**Maximum atomic spin moment and maximum gap near the Fermi level for a set of point defects in crystals that contain copper**

For each of 9 point defects in crystals that contain copper, the table lists the maximum atomic spin moment and maximum gap near the Fermi level. These are computed values, obtained with r2SCAN as implemented in GPAW 26.7.0.

```
crystal      crystal structure                            defect  max. spin moment of an atom (μB)  max. gap near the Fermi level (eV)
Cu2ZnSnSe4               I-42m        Mo-doped, cell of 40 atoms                             1.591                                 0.2
TaCu3S4                  P-43m  H interstitial, cell of 33 atoms                             0.388                                 1.3
Rb3CuO2                 P2_1/c  H interstitial, cell of 25 atoms                             0.052                                 1.2
GaCuSe2                  I-42d                            25% Hf                             0.396                                 0.7
AlCuO2                P6_3/mmc         P-doped, cell of 32 atoms                             0.236                                 1.4
CuInS2                   I-42d        Fe-doped, cell of 32 atoms                             3.543                                 0.3
Cu2WS4                       –                   6.25% As, sheet                             0.194                                 1.1
InCuO2                    R-3m        Ni-doped, cell of 28 atoms                             1.032                                 0.4
CdCuAgSiTe4                I-4         V-doped, cell of 40 atoms                             1.631                                 0.5
```

The maximum gap near the Fermi level ranges from 0.2 eV for Mo-doped Cu2ZnSnSe4 to 1.4 eV for P-doped AlCuO2. There is a tendency for the maximum gap near the Fermi level to be smaller when the maximum atomic spin moment is larger. Compare the H interstitial in TaCu3S4 with Cu2WS4 with 6.25% As. The maximum atomic spin moment of the H interstitial in TaCu3S4 is larger (0.388 μB against 0.194 μB), while its maximum gap near the Fermi level is larger (1.3 eV against 1.1 eV), contrary to the tendency.